This memo covers 21 crystals that contain boron. Their maximum zone-centre phonon frequency without LO shift, minimum optical phonon frequency and Young's modulus come from PBEsol calculations run in VASP 6.6.1 and are given in the table that follows.

```
crystal           max. phonon at Γ, no LO shift (cm⁻¹)  min. optical phonon at Γ (cm⁻¹)  Young's modulus (GPa)
GaBO3 (R-3c)                                   1232.23                           214.70                    273
GaBN2 (P3m1)                                   1049.87                           259.32                    348
B2CS (I-42d)                                   1021.12                           387.39                    492
B3PN2 (Imm2)                                    992.33                           356.57                    577
B2SeC (I-42d)                                   980.38                           239.07                    421
Al2GaBN4 (Pmm2)                                 963.90                           171.35                    341
B3P2N (Cmc2_1)                                  937.83                           201.15                    423
GaInBN3 (Imm2)                                  890.17                           101.32                    261
Zn2AgBO4 (I-42m)                                872.14                            75.55                    124
B3AsP2 (Pmm2)                                   793.47                           145.42                    343
CoNiB2 (Amm2)                                   759.15                           242.43                    363
AlB2SbP2 (P3m1)                                 706.91                            91.45                    178
LiGeBS4 (I-4)                                   670.19                           113.61                     58
Al3BAs2P2 (Pm)                                  649.80                            76.32                    129
GaBAsP (Pmm2)                                   641.33                           124.77                    181
B2Te5 (I4/m)                                    633.39                            85.20                     58
Al2BAs2P (P3m1)                                 630.22                            76.42                    129
YB2 (P6/mmm)                                    624.34                           356.14                    369
Zr2BC (P4/mmm)                                  559.48                           193.03                    312
In2BAs2P (I-4m2)                                535.52                            48.13                     89
Sc3SnB (Pm-3m)                                  488.87                           127.65                    172
```

Splitting the table by whether the crystals contain carbon gives a mean Young's modulus of 408 GPa for those 3 crystals and 245 GPa for the rest. Sorting by Young's modulus and by minimum optical phonon frequency gives broadly similar orders, since crystals with a higher Young's modulus tend to have a higher minimum optical phonon frequency. When B3P2N and GaBN2 are compared, the tendency is reversed: B3P2N has the higher Young's modulus, 423 GPa against 348 GPa, yet its minimum optical phonon frequency is lower, 201.15 cm⁻¹ against 259.32 cm⁻¹.